Minimum direct gap and electron affinity for a set of films that contain selenium

Calculations with LAK in VASP gave the minimum direct gap and electron affinity of 8 films that contain selenium, which are collected in this table. The geometries used here came from an earlier relaxation with PBE.

| crystal | crystal structure | film | minimum direct gap (eV) | electron affinity (eV) |
|---|---|---|---|---|
| MgZnSe2(11-20) | R3m | 8.3 Å | 2.98 | 3.4 |
| NaBiSeS(11-20) | R3m | 8.3 Å | 2.26 | 3.0 |
| Zn3Cd2TeSe4(100) | Imm2 | 6.3 Å | 1.96 | 3.8 |
| Mg4CdSe5(11-20) | R3m | 8.5 Å | 2.93 | 3.5 |
| Pb6SeS5(100) | C2/m | 12.8 Å | 1.61 | 3.1 |
| SnPb2Se2S(11-20) | P3m1 | 8.6 Å | 1.49 | 3.3 |
| CdSe(110) | zinc blende | 11.0 Å | 1.78 | 4.3 |
| TlBiSe2(11-20) | R-3m | 10.8 Å | 0.62 | 4.2 |

Within this table, no clear connection was found between the minimum direct gap of a crystal and its electron affinity. The electron affinity ranged from 3.0 eV for NaBiSeS(11-20) to 4.3 eV for CdSe(110). Averaged over the 3 crystals that contain sulfur, the electron affinity was 3.1 eV. For the rest it was 3.8 eV.